## Crystals of space group P3m1 and their calculated minimum direct gap, mean nearest-neighbour distance and density

We consider 10 crystals of space group P3m1. Their minimum direct gap, mean nearest-neighbour distance and density were calculated at the rVV10 level with the unnamed plane-wave code and are listed in the table.

| crystal | minimum direct gap (eV) | mean nearest-neighbour distance (Å) | density (g/cm³) |
|---|---|---|---|
| Al3B5P2N6 | 0.285 | 1.72 | 2.16 |
| MgZn2Sn3O6 | 0.931 | 2.10 | 5.24 |
| SiGeP2 | 1.250 | 2.32 | 2.85 |
| Mo2TeS3 | 0.748 | 2.50 | 5.67 |
| WMoTe2S2 | 1.157 | 2.56 | 7.41 |
| Zr3TiSe3S5 | 0.305 | 2.59 | 4.26 |
| WMo3Te3Se5 | 0.294 | 2.64 | 7.45 |
| WMoTe3S | 0.662 | 2.66 | 7.90 |
| Zr2Hf3Se7S3 | 0.941 | 2.67 | 6.07 |
| WMo3Te7Se | 0.728 | 2.74 | 7.72 |

The largest minimum direct gap in the table belongs to SiGeP2 (1.250 eV), and the smallest to Al3B5P2N6 (0.285 eV). For these crystals, knowing the density says little about the minimum direct gap. Although the density of WMoTe2S2 (7.41 g/cm³) is close to that of WMo3Te3Se5 (7.45 g/cm³), their minimum direct gaps differ clearly, at 1.157 eV and 0.294 eV.